**Crystals of space group P2/m compared by densities**

For 8 crystals of space group P2/m, the densities given here were computed with r2SCAN+D3(BJ), using VASP. The mean atomic mass needs no calculation of this kind, since it is fixed by the formula of each crystal.

| crystal | mean atomic mass (u) | density (g/cm³) |
|---|---|---|
| HfNbTe4 | 130.30 | 7.643 |
| HfTaTe2S2 | 113.13 | 7.622 |
| TaReW2S8 | 82.61 | 7.540 |
| TaMoSe2S2 | 83.16 | 6.901 |
| HfSnSe4 | 102.18 | 6.552 |
| TaReMo2S8 | 67.96 | 6.237 |
| Zr3TaSe8 | 90.53 | 6.141 |
| ZrSn3S8 | 58.65 | 4.231 |

- Of the crystals in the table, HfNbTe4 has the highest density, at 7.643 g/cm³, and ZrSn3S8 has the lowest, at 4.231 g/cm³.
- Crystals with a higher density tend to have a higher mean atomic mass as well, though the trend is not strict.
- Not every pair follows it, however. For TaReW2S8 the density is 7.540 g/cm³ and for HfSnSe4 it is 6.552 g/cm³, so TaReW2S8 has the higher density, but its mean atomic mass of 82.61 u is lower than the 102.18 u found for HfSnSe4.
- Since density is mean atomic mass over volume per atom, the larger volume per atom of HfSnSe4, 25.9 Å³ compared with 18.2 Å³ in TaReW2S8, outweighs its heavier atoms and makes it the less dense crystal.
- The crystals HfNbTe4 and TaReW2S8 have nearly the same density, 7.643 g/cm³ and 7.540 g/cm³, but their mean atomic mass differs clearly, at 130.30 u and 82.61 u.

Not all of the crystals listed here are necessarily accessible in practice, since calculations of this kind do not settle that question, and some exist only on paper.